Computed minimum direct gaps of crystals that contain selenium

For 18 crystals that contain selenium, the minimum direct gaps were calculated with PBE0 in VASP. The results are given below. All structures had previously been relaxed with PBE. Mean atomic masses are taken from the chemical formulas, not from the calculations.

| crystal | minimum direct gap (eV) | mean atomic mass (u) |
|---|---|---|
| Al3GaSe6 (R3) | 2.05 | 62 |
| AlCo4CuSe8 (F-43m) | 2.38 | 68 |
| GaAgSeS (I2_12_12_1) | 2.29 | 72 |
| MgCd3Se2S2 (P3m1) | 2.57 | 73 |
| Ga4Te2SeS (Pm) | 2.45 | 81 |
| Sc2GeTe2Se2 (Imm2) | 1.75 | 82 |
| Cd2SeS (P3m1) | 2.30 | 84 |
| Zn5Te3Se2 (I-4m2) | 2.44 | 87 |
| BaCd2SeC (P3m1) | 1.23 | 91 |
| ZnCdTeSe (Pmm2) | 1.99 | 96 |
| Zn3PbTe2SeS (Cm) | 2.67 | 96 |
| ZrHfSe4 (Pmmn) | 1.71 | 98 |
| MgHg3Se2S2 (P3m1) | 1.22 | 106 |
| Cd5Te3Se2 (R3m) | 1.55 | 110 |
| CsInTeSe (Pmm2) | 1.67 | 114 |
| CsLaTeSe (Pmm2) | 3.33 | 120 |
| Pb6Se5S (Cm) | 2.37 | 139 |
| PbSe (zinc blende) | 2.36 | 143 |

The largest and smallest values of minimum direct gap are found for CsLaTeSe (3.33 eV) and MgHg3Se2S2 (1.22 eV) respectively. Sorting by minimum direct gap does not produce any recognizable order in the mean atomic mass. With minimum direct gap values of 2.38 eV and 2.36 eV, AlCo4CuSe8 and PbSe are close in minimum direct gap. Their mean atomic mass values, 68 u and 143 u, are not.